**Data set of crystals that contain lead: effective hole mass, effective electron mass, volume per atom and minimum direct gap**

The table below gives effective hole mass, effective electron mass, volume per atom and minimum direct gap for 7 crystals that contain lead, calculated with PBEsol using GPAW 26.7.0.

```
crystal    structure  hole mass (mₑ)  electron mass (mₑ)  volume per atom (Å³)  minimum direct gap (eV)
Tl2SnPbI6     P4/mmm           0.041                 0.1                  45.9                    0.405
PbTe        P6_3/mmc           0.181                 0.1                  41.2                    0.981
TaPb2AsO6       Amm2           0.343                 0.4                  14.6                    1.397
MgPbS2          P3m1           0.628                 0.5                  27.7                    1.548
Hf2SiPbO8      I-4m2           1.464                 0.6                  12.3                    2.271
BaZr2PbO6       I4mm           1.051                 0.6                  14.5                    3.315
Rb2CdPbF6     P4/mmm           0.425                 0.5                  19.5                    3.329
```

The volume per atom ranges from 12.3 Å³ for Hf2SiPbO8 to 45.9 Å³ for Tl2SnPbI6. The effective electron mass and the volume per atom mostly move in opposite directions: a larger effective electron mass usually comes with a smaller volume per atom. Compare MgPbS2 with TaPb2AsO6. Although MgPbS2 has the larger effective electron mass (0.5 mₑ, against 0.4 mₑ), its volume per atom of 27.7 Å³ is larger than the 14.6 Å³ of TaPb2AsO6. Of the crystals in the table, 3 contain oxygen. Their volume per atom averages 13.8 Å³, while the other crystals average 33.6 Å³.